We calculated the Young's modulus, formation energy and Debye temperature of 13 crystals of space group P-6m2 with PBEsol in the unnamed code. The table collects the results.

| crystal | Young's modulus (GPa) | formation energy (eV/atom) | elastic Debye temperature (K) |
|---|---|---|---|
| RbGe2AsBr2 | 43.2 | −0.60 | 207.1 |
| InAu2Sn | 62.2 | −0.23 | 165.4 |
| La2HSe2F | 123.3 | −2.29 | 339.6 |
| ScAlBi2O6 | 132.5 | −2.15 | 366.9 |
| ZrNi6Si4 | 228.9 | −0.75 | 513.2 |
| TaNbRuC | 263.5 | −0.41 | 404.1 |
| ZrAlWC | 269.5 | −0.40 | 471.8 |
| ZrTaAlC | 270.0 | −0.66 | 479.0 |
| TiNbAlC | 289.5 | −0.71 | 645.3 |
| Zr2Mo3N5 | 423.0 | −0.91 | 669.1 |
| HfNbV2N4 | 465.5 | −1.31 | 696.1 |
| Fe7Ru | 493.9 | 0.00 | 678.9 |
| Nb2Mo3N5 | 507.7 | −0.82 | 726.9 |

Of all entries, Nb2Mo3N5 has the highest Debye temperature and InAu2Sn the lowest Debye temperature, with 726.9 K and 165.4 K. As a tendency, a higher Young's modulus is found together with a higher Debye temperature. One exception is ZrNi6Si4, whose Debye temperature (513.2 K) is higher than that of ZrAlWC (471.8 K) while its Young's modulus (228.9 GPa) is lower than that of ZrAlWC (269.5 GPa). For the 3 crystals that contain nitrogen, the mean Debye temperature is 697.4 K, compared with 427.1 K for the rest.